# Crystals that contain potassium and their calculated density, maximum zone-centre phonon frequency without LO shift and minimum optical phonon frequency

Collected here are the density, maximum zone-centre phonon frequency without LO shift and minimum optical phonon frequency of 11 crystals that contain potassium. None of the values is taken from experiment, since each was obtained in an r2SCAN calculation with the unnamed code.

```
crystal	structure	density (g/cm³)	max. phonon at Γ, no LO shift (cm⁻¹)	min. optical phonon at Γ (cm⁻¹)
KLaHf2Se6	P4/mmm	6.025	268.5	-80.57
KBi4IO6	P6/mmm	5.885	678.2	-63.39
K2TaVO6	Fm-3m	5.738	878.1	-321.18
KNi2Se2	I4/mmm	5.236	226.5	-27.51
KLaTi2O6	P4/mmm	5.149	746.1	-52.86
KBiS2	R-3m	4.751	254.3	61.10
RbK2Mn2F7	I4/mmm	3.537	405.5	61.69
K2CrO4	Cmcm	2.597	964.0	-32.77
RbKCl2	P4/mmm	2.396	147.8	46.93
K4PI	R-3m	1.963	219.5	42.99
K4PCl	R-3m	1.623	225.4	58.77
```

- The density spans a range from 1.623 g/cm³ for K4PCl up to 6.025 g/cm³ for KLaHf2Se6.
- Crystals with a higher density tend to have a lower minimum optical phonon frequency, although the trend is not strict.
- One pair that departs from this trend is KBiS2 and K4PI. Although the density of KBiS2 is higher (4.751 g/cm³ compared with 1.963 g/cm³), its minimum optical phonon frequency of 61.10 cm⁻¹ is higher than the 42.99 cm⁻¹ found for K4PI.

The phonon frequencies are listed in the table below, and any negative value in it is to be read as an imaginary frequency. An imaginary frequency indicates that the structure, as computed, is not stable in this form.